Results for crystals that contain nitrogen: effective hole mass and band gap

Calculations with PBE in CP2K 2026.2 provide the effective hole mass and band gap of 6 crystals that contain nitrogen, which are set out in the table below. The crystal structures used in these calculations had previously been relaxed with LDA. Unlike the other columns, the mean atomic mass is not calculated but simply follows from the formula of each crystal.

| crystal | hole mass (mₑ) | band gap (eV) | mean atomic mass (u) |
|---|---|---|---|
| HfSi2GeN4O2 (P1) | 2.1 | 3.661 | 39.53 |
| Al2Ga3InN6 (Cm) | 0.6 | 2.046 | 38.50 |
| Hf3GeSn4N8 (Pm) | 0.6 | 1.295 | 74.69 |
| YScGaN3 (P3m1) | 0.6 | 0.759 | 40.93 |
| YScAlN3 (Imm2) | 0.4 | 0.485 | 33.81 |
| LuScAlN3 (Imm2) | 0.4 | 0.339 | 48.15 |

Looking across the table, the effective hole mass is mostly larger where the band gap is larger, even if this does not hold for every pair of crystals. Of all the crystals listed, HfSi2GeN4O2 shows the largest band gap (3.661 eV), while the smallest band gap belongs to LuScAlN3 (0.339 eV).

Measured band gaps are, as a rule, larger than those calculated with PBE. Calculations of this kind cannot show whether all of these crystals can actually be made, and some of them exist only on paper.